This page gathers distance to the site's neighbours, maximum gap near the Fermi level, substitution energy and change in volume per atom for 9 strontium-doped crystals. None of these numbers are measured. They come from r2SCAN calculations run in VASP.

```
crystal   crystal structure                      defect  mean distance to neighbours (Å)  max. gap near the Fermi level (eV)  substitution energy (eV)  change in volume (%)
BaScGeH               P-6m2  Sr-doped, cell of 32 atoms                           2.6344                                 0.2                      0.02                -1.075
CsCd4As3             P4/mmm  Sr-doped, cell of 32 atoms                           4.1008                                 0.3                      0.33                -3.596
Y3Sc4N7                 R3m  Sr-doped, cell of 42 atoms                           2.5297                                 0.5                      4.02                 1.044
InGaZnO4                R3m  Sr-doped, cell of 28 atoms                           2.4287                                 1.9                      0.05                 2.900
NaYS2                  R-3m  Sr-doped, cell of 28 atoms                           2.9273                                 2.6                     -0.77                 0.871
BaH2                   Pnma  Sr-doped, cell of 24 atoms                           2.6871                                 3.2                      0.03                -2.490
La2O3                 P-3m1  Sr-doped, cell of 30 atoms                           2.6264                                 4.3                      4.12                 0.390
YTaO4                  P2/c  Sr-doped, cell of 24 atoms                           2.5138                                 4.5                      4.90                 3.339
Sc2Si2O7               C2/m  Sr-doped, cell of 33 atoms                           2.5266                                 4.9                      4.06                 3.399
```

On the whole, a larger change in volume per atom goes with a smaller distance to the site's neighbours in this table. Expect some exceptions. Compare Sr-doped NaYS2 with Sr-doped BaScGeH: Sr-doped NaYS2 has a larger change in volume per atom (0.871 % versus -1.075 %), and still its distance to the site's neighbours of 2.9273 Å is larger than the 2.6344 Å of Sr-doped BaScGeH. Sr-doped CsCd4As3 comes out on top in distance to the site's neighbours, at 4.1008 Å, while Sr-doped InGaZnO4 sits at the bottom with 2.4287 Å. Taking only the 4 crystals that contain oxygen, the mean distance to the site's neighbours comes to 2.5239 Å. The rest of the table gives 2.9759 Å.